# Outward shift of the neighbours, maximum shift of a host atom and defect formation energy of point defects in crystals that contain palladium: calculated values

The outward shift of the neighbours, maximum shift of a host atom and defect formation energy of 12 point defects in crystals that contain palladium are given below. These values come from calculations with PBEsol in Quantum ESPRESSO 7.5.

\begin{tabular}{lrrrrr}
\hline
crystal & crystal structure & defect & mean outward shift of neighbours (Å) & max. shift of a host atom (Å) & defect formation energy (eV) \\
\hline
ScPdSb & Imm2 & Pd vacancy, +0.75\% biaxial strain in the (110) plane, cell of 23 atoms & -0.1 & 0.13 & 1.89 \\
TiPd3 & Cu3Au type & Pd vacancy, cell of 31 atoms & 0.0 & 0.05 & 1.51 \\
PdPt & P4/mmm & Pt vacancy, −0.5\% biaxial strain in the (001) plane, cell of 31 atoms & 0.0 & 0.06 & 1.47 \\
Al3Pd2 & P-3m1 & Al vacancy (11-fold site), cell of 29 atoms & 0.0 & 0.11 & 1.32 \\
PdPtGe & P-62m & Pd vacancy, cell of 26 atoms & 0.0 & 0.10 & 1.03 \\
ZrPd3 & Cu3Au type & Zr vacancy, cell of 31 atoms & 0.0 & 0.01 & -0.14 \\
CaPd2P2 & I4/mmm & Ca vacancy, cell of 24 atoms & 0.0 & 0.01 & 3.42 \\
Pd2Si & I4/mmm & Si-on-Pd antisite, +1.5\% biaxial strain in the (001) plane, cell of 24 atoms & 0.0 & 0.05 & 0.82 \\
SrPd2 & cubic Laves & Pd vacancy, cell of 23 atoms & 0.0 & 0.03 & 0.93 \\
Zr4Pd2O & Fd-3m & O vacancy, cell of 27 atoms & 0.0 & 0.13 & 6.13 \\
PdPtSiGe & Pmn2\_1 & Pt-on-Ge antisite, cell of 32 atoms & 0.0 & 0.30 & 0.52 \\
AlPd & CsCl type & Pd-on-Al antisite, cell of 32 atoms & 0.1 & 0.14 & 2.45 \\
\hline
\end{tabular}

We look for a trend between the maximum shift of a host atom and the defect formation energy. This table shows none. For the O vacancy in Zr4Pd2O the defect formation energy is 6.13 eV, the highest value in the table. For the Zr vacancy in ZrPd3 it is -0.14 eV, the lowest value.

All defects here carry no charge. The energies refer to exchange of atoms with the pure elements.